**Distance to the site's neighbours and maximum gap near the Fermi level of point defects in crystals that contain rubidium**

Here we look at 15 point defects in crystals that contain rubidium. Their distance to the site's neighbours and maximum gap near the Fermi level were calculated with PBEsol in GPAW and are given in the table.

```
crystal     crystal structure                                             defect  mean distance to neighbours (Å)  max. gap near the Fermi level (eV)
RbKH2                  P4/mmm                         Sr-doped, cell of 32 atoms                           2.5448                                 2.3
RbAu3Se2                P-3m1                                             25% Sb                           2.6202                                 0.5
Rb3InS3                  C2/m                         Pb-doped, cell of 28 atoms                           2.6420                                 1.0
CsRbNaScF6              F-43m                         Sr-doped, cell of 40 atoms                           2.8174                                 6.9
Rb2GeS3                  C2/m                                           5.56% Br                           2.8184                                 1.2
RbLiS                  P4/nmm                         Sb-doped, cell of 24 atoms                           2.8295                                 1.8
RbCl                     Cmmm  6.25% Ba, −1.2% biaxial strain in the (110) plane                           3.2459                                 4.9
RbBr                rock salt                                            6.25% S                           3.3904                                 3.4
CsRbCl2                P4/mmm                         Se-doped, cell of 32 atoms                           3.4449                                 3.3
CsRbIBr                P4/mmm                          S-doped, cell of 32 atoms                           3.5991                                 3.0
Rb2S             antifluorite                                            12.5% I                           3.6604                                 1.6
Rb2SI3Br3                 R3m                                             25% Sr                           3.6915                                 0.5
Rb2SnBr6                Fm-3m                         Cs-doped, cell of 36 atoms                           3.7925                                 2.0
RbI                 CsCl type                         Cs-doped, cell of 32 atoms                           3.8212                                 3.4
Rb2Ca2SbAs               P4mm    25% Ba, +1.5% biaxial strain in the (001) plane                           4.0174                                 1.3
```

We see no clear link between the maximum gap near the Fermi level and the distance to the site's neighbours among these crystals. If we split the table, the 3 crystals that contain caesium come to a mean maximum gap near the Fermi level of 4.4 eV, compared with 2.0 eV for the others.